11 crystals of space group P4/mmm that contain oxygen listed. Their mean nearest-neighbour distance, minimum optical phonon frequency, density and maximum zone-centre phonon frequency without LO shift were calculated with PET-OMat-S, run in UPET 0.3.1.

```
crystal     mean nearest-neighbour distance (Å)  min. optical phonon at Γ (cm⁻¹)  density (g/cm³)  max. phonon at Γ, no LO shift (cm⁻¹)
La3MnAl2O9                               2.0661                            61.41            6.477                                 691.7
LaBi2ClO4                                2.4500                            43.95            7.405                                 518.3
Sr2NbSbO6                                2.2351                          -102.59            5.505                                 509.1
Sr2NiOsO6                                2.1132                          -117.87            6.819                                 721.8
TiAlBi2O6                                2.0706                          -128.66            8.309                                 645.4
Ti2SnPbO6                                2.1402                          -196.03            6.922                                 674.0
ScNbPb2O6                                2.1703                          -202.30            7.749                                 715.0
V2GaAgO6                                 2.0611                          -279.88            5.611                                 621.2
TiPbSO2                                  2.2511                          -336.34            6.730                                 379.6
NaVSO2                                   2.1452                          -395.98            3.340                                 444.8
Ba2VSnO6                                 2.1874                          -486.20            6.510                                 684.6
```

Sorting by maximum zone-centre phonon frequency without LO shift says little about minimum optical phonon frequency here. In the phonon table, a negative frequency stands for an imaginary one. Such a mode means the structure is unstable as given.